vdW-DF-cx calculations in SIESTA gave the maximum atomic spin moment and lattice parameter a listed here for 6 crystals of space group P4mm. Mean atomic masses were taken from the formulas and were not a result of the calculations.

```
crystal   mean atomic mass (u)  max. spin moment of an atom (μB)  a (Å)
Mn2BiCl                   88.6                             3.601   3.90
Mn4Te3Se                  85.2                             1.688   3.62
Fe4Te3Se                  85.6                             2.306   3.56
Cr4Te3Se                  83.7                             0.414   3.57
Mn2PCl                    44.1                             3.575   3.90
Mn2SbCl                   66.8                             3.680   3.97
```

The largest maximum atomic spin moment was found for Mn2SbCl, at 3.680 μB. The smallest maximum atomic spin moment was that of Cr4Te3Se, at 0.414 μB. Where the maximum atomic spin moment was larger, the lattice parameter a was mostly larger too. Against this tendency, Fe4Te3Se had a larger maximum atomic spin moment than Mn4Te3Se (2.306 μB and 1.688 μB) but a smaller lattice parameter a (3.56 Å and 3.62 Å). The 3 crystals that contain selenium had a mean maximum atomic spin moment of 1.469 μB, the others one of 3.619 μB.